Calculated effective electron mass and mean nearest-neighbour distance: crystals of space group R3m

The table lists effective electron mass and mean nearest-neighbour distance for 15 crystals of space group R3m, calculated with LAK in VASP 6.6.1.

| crystal | electron mass (mₑ) | mean nearest-neighbour distance (Å) |
|---|---|---|
| HfTiPb2O6 | 1.451 | 2.074 |
| KNbO3 | 1.142 | 2.054 |
| HfZnP2 | 0.869 | 2.456 |
| SrZrO3 | 0.698 | 2.194 |
| Cs2CdSeSO6 | 0.659 | 1.976 |
| YSc2In2N5 | 0.612 | 2.321 |
| YSc2Ga2N5 | 0.483 | 2.233 |
| MgAl2O4 | 0.391 | 1.867 |
| Si4SnC5 | 0.385 | 1.905 |
| YSc2Al2N5 | 0.379 | 2.190 |
| NaGeNO | 0.350 | 1.876 |
| ScBiO3 | 0.349 | 2.155 |
| SiSnC2 | 0.324 | 1.960 |
| ScInO3 | 0.316 | 2.105 |
| Mg2TeSe | 0.234 | 2.647 |

In this table, mean nearest-neighbour distance does not follow effective electron mass in any clear way. With only one element changing down its group, the effective electron mass grows at each step (YSc2Al2N5 0.379 mₑ, YSc2Ga2N5 0.483 mₑ, YSc2In2N5 0.612 mₑ). Of the crystals listed, HfTiPb2O6 has the largest effective electron mass and Mg2TeSe the smallest.